### Density and volume per atom of crystals that contain phosphorus

Below are calculated values of the density and volume per atom for 17 crystals that contain phosphorus, obtained with PBEsol in VASP.

| crystal | structure | density (g/cm³) | volume per atom (Å³) |
|---|---|---|---|
| Tl2Pt4P3I3 | P3m1 | 10.031 | 22.937 |
| SrAg4BiP | R3m | 8.411 | 21.407 |
| SrPd2AsP | Fmm2 | 7.384 | 18.277 |
| Ni3P | P6_322 | 7.208 | 11.925 |
| RuP2 | Immm | 6.181 | 14.598 |
| Cd3AsP | P-6m2 | 5.874 | 25.053 |
| B4BiAsP2 | Pmm2 | 5.820 | 13.877 |
| Cd2Sn2As3P | C2 | 5.470 | 27.248 |
| Ca2Cu6P5 | I4/mmm | 5.377 | 14.642 |
| CdGeAsP | Cc | 5.131 | 23.540 |
| Sc4Sb2AsP | P2/m | 5.092 | 21.572 |
| Zn2PBr | P3m1 | 4.312 | 23.265 |
| Al2Ga2AsP3 | R3m | 3.589 | 20.892 |
| AlGa2P3 | Cm | 3.548 | 20.230 |
| LiMnPO4 | Pnma | 3.497 | 10.641 |
| Al3GaP4 | P-43m | 2.796 | 20.386 |
| YP6 | Pm-3m | 2.637 | 24.712 |

Cd2Sn2As3P stands out with the largest volume per atom, 27.248 Å³, whereas the smallest value, 10.641 Å³, is found for LiMnPO4. Sorting the crystals by volume per atom gives no clear ordering of the density. Since density is the mean atomic mass over the volume per atom, it can be computed directly, with a factor of 1.6605 converting u per Å³ into g/cm³. Averaged over the 3 crystals that contain cadmium, the volume per atom is 25.280 Å³, whereas the remaining crystals average 18.526 Å³. Cd3AsP and YP6 differ little in volume per atom, at 25.053 Å³ and 24.712 Å³, but clearly in density, at 5.874 g/cm³ and 2.637 g/cm³.

These calculations do not establish that all the crystals can be made, and some of them exist only on paper.